Density and shear modulus of crystals of four elements

Listed: density and shear modulus of 10 crystals of four elements, computed with PET-OMat-S in UPET 0.3.1. It is not shown by calculations of this kind that all these crystals can be made. Some have only been described on paper.

| crystal | density (g/cm³) | shear modulus (GPa) |
|---|---|---|
| AlGaIn2As4 (Pmm2) | 4.897 | 30 |
| Ti2V2CN (I-4m2) | 5.057 | 69 |
| NiPdRuSi6 (P3m1) | 5.381 | 24 |
| BaSrIn4As4 (P-3m1) | 5.390 | 27 |
| TaAg3Te2S2 (Cmm2) | 5.538 | 11 |
| Ti2Nb2VN5 (I4mm) | 6.592 | 98 |
| NaScBi2As2 (Pmm2) | 6.729 | 14 |
| VWSi2Ge2 (Cmmm) | 8.489 | 127 |
| Pd3Pt2Ge2Sn3 (P3m1) | 9.667 | 6 |
| CoAgPdPt (Pmmm) | 12.914 | 55 |

The density ranges from 4.897 g/cm³ for AlGaIn2As4 to 12.914 g/cm³ for CoAgPdPt. In this table, the density does not follow the shear modulus in any clear way. Averaged over the 3 crystals that contain palladium, the density is 9.321 g/cm³. Over the remaining crystals it is 6.099 g/cm³.